For 11 crystals of space group I4mm, we calculated the volume per atom, formation energy and density with PBE, using the unnamed code. The results are collected in the following table. Unlike the other columns, the mean atomic mass is simply worked out from the formula.

```
crystal         mean atomic mass (u)  volume per atom (Å³)  formation energy (eV/atom)  density (g/cm³)
Zr2Hf2Si4SeS3                  68.91                  17.4                      -1.133             6.58
ZrNbVN3                        46.18                  10.8                      -1.184             7.07
CaIrSi3                        63.31                  17.6                      -0.625             5.97
MnFeCo                         56.57                  10.7                       0.052             8.74
TaMo3Si4Ge4                    72.64                  14.8                      -0.272             8.17
Mn4Fe3Co4Ni4Cu                 57.58                  11.8                      -0.009             8.07
CuPt2Mo2                      129.12                  14.8                      -0.172            14.50
Rb2HfI5Cl                     113.26                  44.3                      -1.455             4.24
WSiO5                          41.70                  15.0                      -2.180             4.61
CdSn4Te4Se                    117.66                  31.1                      -0.303             6.28
LaNi2SiSn                      80.62                  18.7                      -0.632             7.14
```

The density and the volume per atom tend to move in opposite directions: where the density is higher, the volume per atom is usually smaller. LaNi2SiSn and WSiO5 go against this tendency. With a density of 7.14 g/cm³, LaNi2SiSn is above WSiO5 (4.61 g/cm³), while the volume per atom of LaNi2SiSn, 18.7 Å³, is larger than that of WSiO5, 15.0 Å³. Heavier atoms make LaNi2SiSn the denser of the two. Its mean atomic mass is 80.62 u, while that of WSiO5 is 41.70 u, and this more than offsets the larger volume per atom of LaNi2SiSn. Looking at the volume per atom column, the values range from 10.7 Å³ for MnFeCo up to 44.3 Å³ for Rb2HfI5Cl.